This table gives calculated maximum atomic spin moment, band gap, density and formation energy of 6 crystals that contain oxygen. The calculations were done with vdW-DF-cx in SIESTA 5.4.2.

| crystal | structure | max. spin moment of an atom (μB) | band gap (eV) | density (g/cm³) | formation energy (eV/atom) |
|---|---|---|---|---|---|
| TiAl3O6 | R3 | 0.85 | 0.000 | 4.056 | −3.083 |
| TiGa3O6 | R3 | 0.72 | 0.000 | 5.708 | −2.203 |
| CrSbO3 | R3c | 2.61 | 1.244 | 6.337 | −1.667 |
| VCrO3 | R3c | 2.22 | 0.000 | 5.260 | −2.269 |
| RuPbO4 | Cmmm | 1.12 | 0.000 | 7.973 | −0.964 |
| Ba3CdFe2O6 | C2/m | 2.90 | 0.000 | 6.417 | −2.087 |

RuPbO4 has the highest density in the table (7.973 g/cm³), and TiAl3O6 has the lowest density (4.056 g/cm³). A higher formation energy tends to come with a higher density. CrSbO3 and Ba3CdFe2O6 go against this. CrSbO3 has the higher formation energy (−1.667 eV/atom against −2.087 eV/atom), yet its density, 6.337 g/cm³, is lower than that of Ba3CdFe2O6, 6.417 g/cm³.